For 14 films with (100) faces I calculated the density of states near the Fermi level and work function with PBE, using VASP 6.6.1. The results are in the table below. The crystal structures were relaxed with PBEsol before these calculations.

| crystal | crystal structure | film | DOS within 0.2 eV of the Fermi level (states/eV per atom) | work function (eV) |
|---|---|---|---|---|
| Be3Ni(100) | I4/mmm | 9.4 Å | 0.299 | 4.7 |
| NiPdSiGe(100) | Pmn2_1 | 10.3 Å | 0.364 | 4.6 |
| NiPdSi2(100) | Pmn2_1 | 8.5 Å | 0.407 | 4.7 |
| HfSi(100) | – | 10 Å, Hf at the surface | 0.510 | 2.8 |
| TiSiGe(100) | C2/c | 10.6 Å | 0.522 | 4.2 |
| NiPt2Te3(100) | C2/m | 8.3 Å | 0.544 | 4.7 |
| BaAl4(100) | I4/mmm | 6.8 Å | 0.637 | 3.6 |
| CoAgSn2(100) | Pmn2_1 | 3.9 Å | 0.757 | 3.9 |
| NbAl2Ni(100) | I-4m2 | 9.4 Å | 0.801 | 4.2 |
| IrO2(100) | rutile | 4.5 Å | 0.875 | 6.0 |
| TiAl3(100) | I4/mmm | 5.7 Å | 0.881 | 4.4 |
| Ti2Ge2SnSb(100) | – | 7 Å, Sn at the surface | 0.883 | 4.1 |
| TaMo(100) | Cmmm | 9.6 Å | 1.221 | 3.9 |
| CoRh(100) | – | 8 Å, Co at the surface | 1.425 | 5.0 |

Work function ranges from 2.8 eV for HfSi(100) up to 6.0 eV for IrO2(100). Between density of states near the Fermi level and work function there is no clear pattern in this table. IrO2(100) and Ti2Ge2SnSb(100) have nearly the same density of states near the Fermi level (0.875 states/eV per atom and 0.883 states/eV per atom), but clearly different work functions (6.0 eV and 4.1 eV).